**Calculated mean nearest-neighbour distance, formation energy and density for crystals of three elements**

The numbers in this table are calculated, not measured: mean nearest-neighbour distance, formation energy and density for 10 crystals of three elements, from RPBE runs in GPAW. The mean atomic mass doesn't depend on the calculations at all. It follows from the formula.

```
crystal	structure	mean nearest-neighbour distance (Å)	formation energy (eV/atom)	mean atomic mass (u)	density (g/cm³)
Na2PdH4	I4/mmm	1.918	-0.21	22	2.618
TiPb2O6	C222	1.938	-1.26	62	4.147
YAlO3	R-3c	1.993	-3.06	33	5.109
LiNbO3	P4/mbm	2.073	-2.34	30	4.187
InAlN2	R-3m	2.172	-0.12	42	6.464
HfCrN2	P4/mmm	2.207	-0.91	65	9.800
NaSbF4	R-3m	2.334	-2.31	37	3.884
GaAlP2	P3m1	2.407	-0.52	40	3.052
Ru4Si3Ge	R3	2.427	-0.49	70	8.413
NbAlRu2	Heusler	2.690	-0.64	81	8.918
```

Mean atomic mass and formation energy look unrelated in this set, at least as far as we can tell from the table.

Volumes from RPBE usually come out slightly larger than measured, which makes the densities slightly too low.